# The densities of states near the Fermi level of crystals of space group P4/nmm compared

The densities of states near the Fermi level of 6 crystals of space group P4/nmm were calculated with PBE+SOC in GPAW 26.7.0, and the results are collected in the following table. The calculations were done on structures relaxed beforehand with a separate method, PBEsol. Only the mean atomic mass does not stem from the calculations, since the formula already determines it.

| crystal | DOS within 0.2 eV of the Fermi level (states/eV per atom) | mean atomic mass (u) |
|---|---|---|
| NbGeSb | 0.250 | 95.77 |
| ZrGeSb | 0.339 | 95.20 |
| TiGeSb | 0.434 | 80.75 |
| TiAg | 0.564 | 77.87 |
| TiRu | 0.846 | 74.47 |
| TiCu | 0.603 | 55.71 |

As a rule, though not without exceptions, a higher density of states near the Fermi level goes together with a lower mean atomic mass in this table. One exception is TiRu compared with TiCu. Its density of states near the Fermi level of 0.846 states/eV per atom exceeds the 0.603 states/eV per atom of TiCu, while its mean atomic mass of 74.47 u is higher than the 55.71 u of TiCu. If we split the table, the 3 crystals that contain germanium come to a mean density of states near the Fermi level of 0.341 states/eV per atom, and the remaining ones to 0.671 states/eV per atom.